The table below lists the minimum direct gaps of 6 crystals of space group Ibam, as calculated with HSE06@PBE in GPAW. The structures used here were relaxed beforehand with r2SCAN+D3(BJ), a separate method from the one used for the properties. The mean atomic mass is not a calculated result. It follows directly from the chemical formula.

| crystal | minimum direct gap (eV) | mean atomic mass (u) |
|---|---|---|
| BeCl2 | 8.0 | 26.6 |
| BeBr2 | 6.6 | 56.3 |
| BeI2 | 5.0 | 87.6 |
| SiSe2 | 2.9 | 62.0 |
| SnSe2 | 2.4 | 92.2 |
| GeSe2 | 1.9 | 76.9 |

Across the table, crystals with a higher mean atomic mass mostly have a smaller minimum direct gap, although the link is not strict. Not every pair fits the tendency. The mean atomic mass of BeI2 (87.6 u) is higher than that of SiSe2 (62.0 u), but the minimum direct gap of BeI2, 5.0 eV, is larger than the 2.9 eV found for SiSe2. The largest minimum direct gap in this set belongs to BeCl2 (8.0 eV), and the smallest minimum direct gap belongs to GeSe2 (1.9 eV). The series SiSe2 2.9 eV, GeSe2 1.9 eV, SnSe2 2.4 eV differs in a single element that descends one group, but along it the minimum direct gap does not move consistently in either direction.